The table lists the density, volume per atom and minimum direct gap of 7 crystals that contain oxygen, calculated with r2SCAN+D3(BJ) in the unnamed code. Unlike the other columns, the mean atomic mass follows directly from the formula.

| crystal | density (g/cm³) | mean atomic mass (u) | volume per atom (Å³) | minimum direct gap (eV) |
|---|---|---|---|---|
| CO2 (P4_12_12) | 3.3 | 15 | 7.434 | 7.70 |
| ZrHfO4 (Pmmn) | 8.3 | 56 | 11.096 | 4.79 |
| Ba2LaNbO6 (C2/m) | 6.2 | 60 | 16.042 | 3.74 |
| Li4TaNb2BiO12 (R3) | 6.2 | 40 | 10.617 | 2.63 |
| ScAuO2 (R-3m) | 8.3 | 68 | 13.641 | 2.25 |
| CdH14C14N2Cl2O (P-1) | 1.8 | 12 | 10.930 | 2.15 |
| MgSn5O6 (Pmm2) | 5.8 | 59 | 17.173 | 1.83 |

Crystals with a larger volume per atom mostly have a higher mean atomic mass as well. MgSn5O6 breaks the pattern relative to ScAuO2. Its volume per atom is larger (17.173 Å³ against 13.641 Å³), and still its mean atomic mass is lower (59 u against 68 u). The volume per atom peaks at 17.173 Å³ for MgSn5O6 and bottoms out at 7.434 Å³ for CO2. Nearly equal volumes per atom, 11.096 Å³ for ZrHfO4 and 10.930 Å³ for CdH14C14N2Cl2O, come with mean atomic masses that differ clearly, 56 u and 12 u.